Calculated values of maximum atomic spin moment and gap between filled and empty levels for 11 point defects in crystals that contain chromium follow. Method: PBE, program: CP2K. The crystal structures had been relaxed with PBEsol before these calculations.

```
crystal     crystal structure                                             defect  max. spin moment of an atom (μB)  gap between filled and empty levels (eV)
NaCrO2                   C2/m                   O interstitial, cell of 33 atoms                              2.93                                      1.86
ZnCr2O4                spinel                       Zn vacancy, cell of 27 atoms                              2.91                                      0.00
CrGeTe3                     –                  Ga-doped, sheet, cell of 30 atoms                              3.54                                      0.34
CrBO3                    R-3c                                           16.7% Cl                              3.58                                      0.00
LiCrPBr                  P3m1                          S-doped, cell of 36 atoms                              3.39                                      0.00
Cr2S3                     R-3                   B interstitial, cell of 31 atoms                              2.94                                      0.03
Cr3AlCl4O4                  –  O vacancy (next to 4 Cr), sheet, cell of 23 atoms                              3.10                                      0.74
CrCuS2                    R3m                         Ni-doped, cell of 28 atoms                              3.18                                      0.00
KCrAs2S7                   C2                         Br-doped, cell of 33 atoms                              2.98                                      0.00
CrF2                   P2_1/c   4.17% O, −1.2% biaxial strain in the (100) plane                              4.05                                      0.30
Na3Cr3GeO8               P2/m                   H interstitial, cell of 31 atoms                              3.61                                      0.64
```

The maximum atomic spin moment is largest for CrF2 with 4.17% O at 4.05 μB and smallest for the Zn vacancy in ZnCr2O4 at 2.91 μB. Gap between filled and empty levels and maximum atomic spin moment look unrelated across these entries. The 3 crystals that contain sulfur have a mean maximum atomic spin moment of 3.03 μB, the others one of 3.39 μB.